Calculated defect formation energy, outward shift of the neighbours and maximum shift of a host atom for magnesium vacancies

Below are defect formation energy, outward shift of the neighbours and maximum shift of a host atom for 8 magnesium vacancies. Every value is a calculated result. The calculations used PBEsol and were run in Quantum ESPRESSO 7.5.

```
crystal,crystal structure,defect,defect formation energy (eV),mean outward shift of neighbours (Å),max. shift of a host atom (Å)
CaLi4MgSi2,R3m,"Mg vacancy, cell of 31 atoms",0.222,-0.2,1.35
Mg2Sn,antifluorite,"Mg vacancy, cell of 23 atoms",1.297,0.0,0.06
Mg6SO5,P2/m,"Mg vacancy (site 2 of 4), cell of 23 atoms",5.824,0.1,0.47
Mg3ZnO4,Pm-3m,"Mg vacancy, cell of 31 atoms",7.552,0.1,0.13
MgZn3O4,Pm-3m,"Mg vacancy, cell of 31 atoms",7.099,0.1,0.12
MgZn4O5,R-3m,"Mg vacancy, cell of 39 atoms",6.918,0.1,0.15
MgZn2O3,R3,"Mg vacancy (site 1 of 2), cell of 23 atoms",8.222,0.2,0.22
MgZnO2,P3m1,"Mg vacancy (site 3 of 3), cell of 47 atoms",8.277,0.2,0.26
```

Of all crystals in the table, the Mg vacancy in MgZnO2 has the highest defect formation energy, with 8.277 eV. The Mg vacancy in CaLi4MgSi2 has the lowest, with 0.222 eV. The defect formation energy and the outward shift of the neighbours mostly rise together. Where the defect formation energy is higher, the outward shift of the neighbours is usually larger too. The 5 crystals that contain zinc have a mean defect formation energy of 7.614 eV. The other crystals have a mean defect formation energy of 2.448 eV.

The defects considered here are neutral. Atoms removed or added are exchanged with the pure elements.